# Films that contain hafnium, computed surface energy, mean nearest-neighbour distance and work function

For 12 films that contain hafnium, the surface energy, mean nearest-neighbour distance and work function were calculated with PBEsol using Quantum ESPRESSO 7.5. The results are collected in the following table.

| crystal | crystal structure | film | surface energy (J/m²) | mean nearest-neighbour distance (Å) | work function (eV) |
|---|---|---|---|---|---|
| Hf2NiRu(110) | P4/mmm | 6.7 Å | 2.03 | 2.67 | 4.191 |
| HfPdSi(001) | Pnma | 11.3 Å | 2.62 | 2.55 | 3.932 |
| HfSiS(100) | P4/nmm | 8.8 Å | 1.81 | 2.54 | 4.607 |
| HfPtSi(010) | Pnma | 3.9 Å | 2.30 | 2.54 | 4.516 |
| HfCoW(110) | Fmmm | 4.3 Å | 2.59 | 2.42 | 4.092 |
| Hf4Al2CN(11-20) | P-3m1 | 4.8 Å | 2.37 | 2.29 | 3.684 |
| Hf2CN(110) | P4/mmm | 4.5 Å | 1.96 | 2.21 | 2.631 |
| Hf4CN2(100) | I-4m2 | 6.8 Å | 1.77 | 2.20 | 3.045 |
| HfNbC2(11-20) | P-6m2 | 4.8 Å | 3.61 | 2.12 | 3.769 |
| HfMoN2(11-20) | P-6m2 | 5.4 Å | 1.16 | 2.09 | 3.456 |
| HfTiN2(100) | C2/m | 13.9 Å | 2.91 | 2.09 | 3.495 |
| Zr2HfCN2(10-10) | P-3m1 | 5.6 Å | 3.00 | 2.08 | 3.594 |

The highest surface energy in the table belongs to HfNbC2(11-20), at 3.61 J/m². The lowest belongs to HfMoN2(11-20), at 1.16 J/m². The table does not suggest any clear connection between the mean nearest-neighbour distance and the surface energy. HfMoN2(11-20) and Zr2HfCN2(10-10) have nearly the same mean nearest-neighbour distance (2.09 Å and 2.08 Å) but clearly different values of the surface energy (1.16 J/m² and 3.00 J/m²).